Calculated formation energy and volume per atom of crystals that contain niobium

Calculations with PBEsol in VASP gave the formation energy and volume per atom shown here for 12 crystals that contain niobium. The mean atomic mass follows directly from the formula of each crystal and is not a result of the calculations.

```
crystal      structure  formation energy (eV/atom)  volume per atom (Å³)  mean atomic mass (u)
HfTiNb2O8           Pm                      -2.994                  11.5                 45.01
Ta2NbRuO8         Cmmm                      -2.405                  11.4                 56.99
Na2NbSbO6          R-3                      -2.144                  11.7                 35.66
Ta3Nb3AsP5          Cm                      -0.993                  15.8                 87.61
Nb2AlN            R-3m                      -0.725                  13.9                 56.70
Nb5Al2C3          R-3m                      -0.626                  13.6                 55.45
Ti2Nb3Ge3     P6_3/mcm                      -0.611                  15.9                 74.04
Nb2Ge2BiSb        P4mm                      -0.299                  19.3                110.30
Hf2NbWGe8         Pmmm                      -0.291                  16.3                101.23
Nb4AlGa3          Pmmm                      -0.275                  16.1                 75.97
TaNb2AlCo8         R3m                      -0.252                  12.0                 72.10
Nb3Ge       Cu3Au type                      -0.231                  16.6                 87.84
```

- Crystals with a larger volume per atom tend to have a higher formation energy.
- Against the trend, Ti2Nb3Ge3, although its volume per atom (15.9 Å³) is larger than that of TaNb2AlCo8 (12.0 Å³), has a formation energy of -0.611 eV/atom, which is lower than the -0.252 eV/atom of TaNb2AlCo8.
- The comparison of Ta3Nb3AsP5 with Nb5Al2C3 is also not in line with the tendency: Ta3Nb3AsP5 has the larger volume per atom of the two (15.8 Å³ for Ta3Nb3AsP5, 13.6 Å³ for Nb5Al2C3), and nevertheless its formation energy is lower (-0.993 eV/atom for Ta3Nb3AsP5, -0.626 eV/atom for Nb5Al2C3).
- The highest formation energy in the table belongs to Nb3Ge (-0.231 eV/atom), the lowest formation energy to HfTiNb2O8 (-2.994 eV/atom).